We begin with a table of 12 films with (10-10) faces that contain oxygen and their work function and mean nearest-neighbour distance. The values come from calculations with r2SCAN, carried out in the unnamed code.

| crystal | crystal structure | film | work function (eV) | mean nearest-neighbour distance (Å) |
|---|---|---|---|---|
| Ti3S2O(10-10) | – | 8 Å, O at the surface | 2.483 | 2.2914 |
| ZrO(10-10) | P-62m | 16.7 Å | 3.691 | 2.1829 |
| Y2CO(10-10) | R-3m | 4.0 Å | 3.225 | 2.1805 |
| Ti2O(10-10) | CdI2 type | 7.7 Å | 3.764 | 2.0607 |
| NaCr2Ag3O4(10-10) | – | 10 Å, Na at the surface | 3.058 | 2.0350 |
| Mg2CdO3(10-10) | P-3m1 | 10.8 Å | 3.634 | 2.0228 |
| Cr2CuAg3O4(10-10) | – | 10 Å, Cu at the surface | 4.610 | 2.0127 |
| Ta2NbO6(10-10) | P-3m1 | 9.4 Å | 4.207 | 1.9845 |
| AlAgO2(10-10) | R-3m | 5.8 Å | 5.744 | 1.8880 |
| CoPdO2(10-10) | R-3m | 5.0 Å | 5.801 | 1.8573 |
| GaCuO2(10-10) | R-3m | 4.3 Å | 5.500 | 1.8314 |
| Mn2ZnO6(10-10) | P-31m | 12.4 Å | 7.461 | 1.7704 |

The work function ranges from 2.483 eV for Ti3S2O(10-10) to 7.461 eV for Mn2ZnO6(10-10). The mean nearest-neighbour distance and the work function tend to move in opposite directions: where the mean nearest-neighbour distance is larger, the work function is mostly smaller. An exception is ZrO(10-10). Its mean nearest-neighbour distance (2.1829 Å) is larger than that of NaCr2Ag3O4(10-10) (2.0350 Å), while its work function (3.691 eV) is larger than that of NaCr2Ag3O4(10-10) (3.058 eV).